Calculated band gaps for crystals that contain scandium

For 9 crystals that contain scandium, I give the band gaps below. These are calculated values, obtained with PBE+U as implemented in SIESTA 5.4.2. Before these calculations, all structures were relaxed with r2SCAN. The mean atomic mass is not a calculated result. It follows directly from the formula.

```
crystal    structure  mean atomic mass (u)  band gap (eV)
KScTi2O6        Amm2                 27.58          2.677
KScTi2O6        Pmm2                 27.58          3.489
RbScTi2O6      I-42m                 32.22          2.274
KScZr2O6        Pmm2                 36.25          3.672
KScZr2O6        Amm2                 36.25          3.330
KScSn2O6        Pmm2                 41.75          1.658
ScInCu2O4       P2/m                 43.86          1.490
KScHf2O6        Pmm2                 53.70          3.711
KScHf2O6        Amm2                 53.70          3.383
```

The mean atomic mass does not follow the band gap in any clear way here. KScZr2O6 (Pmm2) and KScHf2O6 (Pmm2) share almost the same band gap, at 3.672 eV and 3.711 eV, but their mean atomic mass differs, 36.25 u for KScZr2O6 (Pmm2) and 53.70 u for KScHf2O6 (Pmm2).